## Calculated shear modulus, bulk modulus and mean nearest-neighbour distance for crystals that contain silver

This brief covers 16 crystals that contain silver. The shear modulus, bulk modulus and mean nearest-neighbour distance in the table come from my PET-MAD-S 1.6 calculations in UPET.

```
crystal,structure,shear modulus (GPa),bulk modulus (GPa),mean nearest-neighbour distance (Å)
KSc2AgSe4,P2/m,20,47.77,2.79
Zn2AlAgSe3S,Cm,23,60.22,2.37
Al2CuAgSe4,I-4,22,60.68,2.43
Cu3Ag3Sn2,Pm,24,95.22,2.74
LiAg5Pb2,Pm,16,59.38,2.93
InAgB4C4,P2/m,59,139.27,1.74
TiAg4Se2S2,Fmm2,12,44.59,2.46
Ag3Pd3Sn2,R3m,21,113.01,2.79
Mg2AgAu,Heusler,30,78.47,2.84
In8Ag6BiSb,Cm,6,49.13,2.86
Cu2AgSb,P3m1,12,82.95,2.59
CsRbInAgF6,F-43m,15,47.35,2.34
GaAg9Sn2,P-3m1,15,72.45,2.92
CuAgAu2Sn2,Immm,22,88.87,2.75
ZnAg3Pt4,I4/mmm,49,160.66,2.79
MgAgF3,cubic perovskite,44,89.78,2.11
```

As a rule, the shear modulus is higher where the bulk modulus is higher, with some exceptions. Compare Ag3Pd3Sn2 with Mg2AgAu: Ag3Pd3Sn2 has the higher bulk modulus (113.01 GPa versus 78.47 GPa), but a shear modulus (21 GPa) that is lower than that of Mg2AgAu (30 GPa).

Cu2AgSb compared with KSc2AgSe4 is a further case. Its bulk modulus is higher (82.95 GPa vs. 47.77 GPa), and its shear modulus is nevertheless lower (12 GPa vs. 20 GPa). Of all entries, ZnAg3Pt4 shows the highest bulk modulus, 160.66 GPa. At the other end is TiAg4Se2S2, with 44.59 GPa. For the 4 entries that contain selenium, the mean bulk modulus comes to 53.31 GPa. For the others it is 89.71 GPa.